### Calculated volume per atom and density of crystals that contain nitrogen

This table gives calculated volume per atom and density for 17 crystals that contain nitrogen. The method is PET-OMat-S, and the program is UPET. Unlike the other columns, the mean atomic mass comes from the chemical formula, not from the calculations.

```
crystal    structure  volume per atom (Å³)  mean atomic mass (u)  density (g/cm³)
CaSbCN           R3m                24.077                 46.96              3.2
Sr2CN2Cl2       C2/m                21.728                 40.88              3.1
In8As3N5          Pm                20.276                 75.84              6.2
Ga3As2N       Cmc2_1                18.824                 62.17              5.5
Zr2CN            R3m                15.892                 52.12              5.4
AlIn2N3       Cmc2_1                13.982                 49.77              5.9
GaIn3N4         C2/m                12.295                 58.78              7.9
Ta2Nb2CN2       Pmm2                12.275                 83.96             11.4
Zr2HfCrN4       C2/m                11.259                 58.62              8.6
Hf2Mo2CN3      P-6m2                11.243                 75.36             11.1
ZrNb2MoN4         Cm                11.192                 53.63              8.0
NbNO          P2_1/c                11.119                 40.97              6.1
MgTiN2          P3m1                11.115                 25.05              3.7
Sc2TiN3        P-3m1                10.767                 29.97              4.6
TaRuN2      P6_3/mmc                10.371                 77.51             12.4
Al5InN6         C2/m                 9.247                 27.81              5.0
ScAl2B5N8         Cm                 8.025                 16.56              3.4
```

TaRuN2 has the highest density in the table, 12.4 g/cm³, and Sr2CN2Cl2 has the lowest, at 3.1 g/cm³. In general, the density is higher where the mean atomic mass is higher, though not in every case. Compare CaSbCN with Al5InN6: a higher mean atomic mass for CaSbCN (46.96 u against 27.81 u) comes with a lower density (3.2 g/cm³ against 5.0 g/cm³). Volume per atom: 24.077 Å³ for CaSbCN, 9.247 Å³ for Al5InN6. This explains why CaSbCN is less dense than Al5InN6 even with the heavier atoms, because density is mass per atom divided by volume per atom.